### Table of density of states near the Fermi level and Fermi velocity for crystals of three elements

This table covers 8 crystals of three elements. Their density of states near the Fermi level and Fermi velocity were obtained from calculations with PBE in Quantum ESPRESSO. The crystal structures were relaxed beforehand with PBEsol.

| crystal | DOS within 0.2 eV of the Fermi level (states/eV per atom) | mean Fermi velocity (×10⁵ m/s) |
|---|---|---|
| InBAs2 (P3m1) | 0.2 | 4.13 |
| TaNbMo2 (Cmm2) | 0.6 | 6.14 |
| TiVFe2 (P4/mmm) | 0.9 | 2.52 |
| AlCo2Ni (C2/m) | 1.2 | 2.21 |
| TaSiGe (I4mm) | 0.3 | 7.68 |
| LiTiS2 (P-3m1) | 0.5 | 3.83 |
| Ti2CoCu (Pm) | 0.9 | 2.32 |
| CuPtIr (P3m1) | 1.3 | 3.40 |

On the whole, the Fermi velocity falls as the density of states near the Fermi level rises, though the trend admits exceptions. CuPtIr has a higher density of states near the Fermi level than Ti2CoCu (1.3 states/eV per atom against 0.9 states/eV per atom), yet its Fermi velocity is higher, at 3.40 ×10⁵ m/s against 2.32 ×10⁵ m/s. The density of states near the Fermi level is highest for CuPtIr, with 1.3 states/eV per atom, and lowest for InBAs2, with 0.2 states/eV per atom.